The following table gives the lattice parameter b, density, lattice parameter c and minimum direct gap of 8 crystals of space group Pbcn, as calculated with LDA in CP2K 2026.2.

```
crystal   b (Å)  density (g/cm³)  c (Å)  minimum direct gap (eV)
Al2O3    4.7655             4.17  4.904                      5.8
Ga2O3    4.9944             6.69  5.098                      2.6
Sc2O3    5.2589             4.23  5.399                      3.6
TiO2     5.4413             4.48  4.844                      2.7
In2O3    5.5025             7.57  5.581                      0.9
Y2O3     5.6771             5.59  5.773                      4.2
SnO2     5.6909             7.26  5.190                      1.4
La2O3    6.1276             6.50  6.156                      3.8
```

A tendency was apparent for the density to be lower in crystals whose minimum direct gap was larger. A comparison of Y2O3 and Sc2O3 gave a contrary result: Y2O3 had a larger minimum direct gap (4.2 eV, against 3.6 eV for Sc2O3), but its density was higher (5.59 g/cm³, against 4.23 g/cm³). The tendency was also broken by La2O3, whose minimum direct gap of 3.8 eV was larger than the 2.7 eV of TiO2, even though its density was higher, at 6.50 g/cm³ compared with 4.48 g/cm³ for TiO2. Among these crystals, Al2O3 had the lowest density (4.17 g/cm³) and In2O3 the highest (7.57 g/cm³). For the series Al2O3 4.17 g/cm³, Ga2O3 6.69 g/cm³, In2O3 7.57 g/cm³, which differed only in one element taken from successive periods of the same group, the density increased each time.